Overview of the maximum shift of a host atom, gap between filled and empty levels and outward shift of the neighbours of point defects in crystals that contain oxygen

The following table contains calculated maximum shift of a host atom, gap between filled and empty levels and outward shift of the neighbours for 8 point defects in crystals that contain oxygen. The calculations were done with PBEsol in VASP.

```
crystal    crystal structure                                                                   defect  max. shift of a host atom (Å)  gap between filled and empty levels (eV)  mean outward shift of neighbours (Å)
PbTiO3                  P4mm                               O vacancy (next to 1 Ti), cell of 29 atoms                            0.5                                      0.10                                  0.39
ZnBe2CdO4                 Pm                               Be vacancy (site 1 of 2), cell of 31 atoms                            0.3                                      0.00                                  0.19
GeSnO4                  Pnc2                                             Ge vacancy, cell of 23 atoms                            0.3                                      0.02                                  0.10
In2O3                   Ia-3                               In vacancy (site 1 of 2), cell of 39 atoms                            0.2                                      0.00                                  0.20
Li2IrReO6                 R3                        Ir-on-Li antisite (site 1 of 2), cell of 40 atoms                            0.1                                      0.00                                 -0.04
AlInCdO4                  Cm  Cd vacancy, −1.6% biaxial strain in the (11-20) plane, cell of 27 atoms                            0.1                                      0.00                                 -0.01
CaMg4O5                 R-3m                                             Ca vacancy, cell of 39 atoms                            0.1                                      0.00                                  0.09
MgGa2O4               spinel                                      Mg-on-Ga antisite, cell of 28 atoms                            0.1                                      0.00                                  0.06
```

Crystals with a larger maximum shift of a host atom tend to have a larger outward shift of the neighbours as well, although the trend is not without exceptions. The tendency does not hold for the Ge vacancy in GeSnO4 and the In vacancy in In2O3. The maximum shift of a host atom of the Ge vacancy in GeSnO4 is larger (0.3 Å, against 0.2 Å for the In vacancy in In2O3). Its outward shift of the neighbours is smaller (0.10 Å, against 0.20 Å).